**Results for silicon-doped crystals: substitution energy, change in volume per atom and density of states near the Fermi level**

Calculated with PBEsol in the unnamed code, the substitution energy, change in volume per atom and density of states near the Fermi level of 8 silicon-doped crystals are collected in the table below.

| crystal | crystal structure | defect | substitution energy (eV) | change in volume (%) | DOS within 0.4 eV of the Fermi level (states/eV per atom) |
|---|---|---|---|---|---|
| Y2CS | R-3m | Si-doped, cell of 28 atoms | 0.49 | 3.1 | 0.21 |
| Pd | fcc | Si-doped, cell of 27 atoms | -2.15 | -0.7 | 1.46 |
| Pd2Ge | P-62m | Si-doped, cell of 27 atoms | -0.45 | -0.4 | 0.23 |
| Zr5TaGe4 | P4/m | Si-doped, cell of 30 atoms | -0.18 | -0.3 | 0.62 |
| Cu3SbSe4 | I-42m | Si-doped, cell of 32 atoms | -0.94 | -2.6 | 0.38 |
| Zn3Al2Pt3 | Pm | Si-doped, cell of 32 atoms | 0.83 | -0.1 | 0.29 |
| Ti5Al2C3 | R-3m | Si-doped, cell of 40 atoms | -0.56 | -0.9 | 0.34 |
| Rh | fcc | Si-doped, cell of 27 atoms | -1.51 | -0.4 | 1.30 |

- Where the density of states near the Fermi level is higher, the substitution energy is usually lower.
- The tendency fails for Si-doped Zr5TaGe4 and Si-doped Ti5Al2C3. Although Si-doped Zr5TaGe4 has the higher density of states near the Fermi level, 0.62 states/eV per atom against 0.34 states/eV per atom, its substitution energy of -0.18 eV is higher than the -0.56 eV of Si-doped Ti5Al2C3.
- The density of states near the Fermi level ranges from 0.21 states/eV per atom for Si-doped Y2CS to 1.46 states/eV per atom for Si-doped Pd.

The defects carry no charge, and the energies assume exchange of atoms with the pure elements.